### Films that contain sulfur, with computed mean nearest-neighbour distance, work function, band gap and surface energy

Calculations with PBE in Quantum ESPRESSO 7.5 were carried out for 8 films that contain sulfur, and the resulting mean nearest-neighbour distance, work function, band gap and surface energy are tabulated below.

| crystal | crystal structure | film | mean nearest-neighbour distance (Å) | work function (eV) | band gap (eV) | surface energy (J/m²) |
|---|---|---|---|---|---|---|
| RuCS(100) | Pmn2_1 | 5.7 Å | 1.849 | 4.6 | 0.00 | 0.8 |
| CuAgS2(010) | P2_1/c | 4.8 Å | 2.251 | 5.8 | 0.00 | 0.5 |
| Pb2SeS(11-20) | R-3m | 6.5 Å | 2.937 | 4.3 | 0.00 | 0.5 |
| ZrS(110) | P4/nmm | 7.7 Å | 2.530 | 3.0 | 0.00 | 0.6 |
| KMnS2(001) | C2/c | 9.7 Å | 2.447 | 4.5 | 0.00 | 0.5 |
| Rh2S3(0001) | R-3c | 5.3 Å | 2.238 | 5.0 | 0.00 | 0.9 |
| TiFeS2(10-10) | P-3m1 | 11.6 Å | 2.352 | 4.6 | 0.00 | 0.6 |
| PbS(110) | rock salt | 6.4 Å | 2.919 | 4.3 | 0.00 | 0.6 |

Crystals with a larger mean nearest-neighbour distance are generally found to have a smaller work function, although the trend is not followed in every case. Exceptions do occur. For CuAgS2(010), a mean nearest-neighbour distance of 2.251 Å is found together with a work function of 5.8 eV, and for RuCS(100), a mean nearest-neighbour distance of 1.849 Å together with a work function of 4.6 eV. Thus CuAgS2(010) has the larger mean nearest-neighbour distance, but its work function is larger. The largest mean nearest-neighbour distance in the table is found for Pb2SeS(11-20), at 2.937 Å, and the smallest mean nearest-neighbour distance for RuCS(100), at 1.849 Å.